Table of films that contain aluminium with ionisation energy, electron affinity and minimum direct gap

The following table holds ionisation energy, electron affinity and minimum direct gap of 8 films that contain aluminium, as computed with HSEsol in VASP. The structures come from an earlier relaxation with r2SCAN, a different method from the one used here.

| crystal | crystal structure | film | ionisation energy (eV) | electron affinity (eV) | minimum direct gap (eV) |
|---|---|---|---|---|---|
| AlGeP(11-20) | P3m1 | 9.8 Å | 5.410 | 4.603 | 0.9 |
| Al4InSb4P(100) | I-4 | 14.4 Å | 5.304 | 4.412 | 1.0 |
| AlGaSbAs(11-20) | R3m | 8.3 Å | 5.344 | 3.903 | 1.7 |
| AlInAs2(11-20) | P3m1 | 10.4 Å | 5.606 | 3.784 | 1.9 |
| Al3As2P(11-20) | P3m1 | 7.9 Å | 5.997 | 4.083 | 2.1 |
| Al3In2P5(11-20) | R3m | 8.0 Å | 6.000 | 3.960 | 2.3 |
| AlGa2In2P5(11-20) | R3m | 7.9 Å | 5.849 | 3.884 | 2.3 |
| Al3AsPN(11-20) | P3m1 | 3.7 Å | 6.059 | 3.637 | 2.4 |

- We see a general tendency for a larger electron affinity to go with a smaller minimum direct gap.
- Al3In2P5(11-20) and AlInAs2(11-20) do not fit the tendency. With the larger electron affinity (3.960 eV against 3.784 eV), Al3In2P5(11-20) still has the larger minimum direct gap (2.3 eV against 1.9 eV).
- Likewise, the comparison of Al3As2P(11-20) with AlGaSbAs(11-20) runs against the tendency. Al3As2P(11-20) has the larger electron affinity, 4.083 eV compared with 3.903 eV, but its minimum direct gap of 2.1 eV is larger than the 1.7 eV we compute for AlGaSbAs(11-20).
- Mean electron affinity: 3.852 eV for the 4 crystals that contain arsenic, 4.215 eV for all others.
- The electron affinity spans from 3.637 eV for Al3AsPN(11-20) to 4.603 eV for AlGeP(11-20).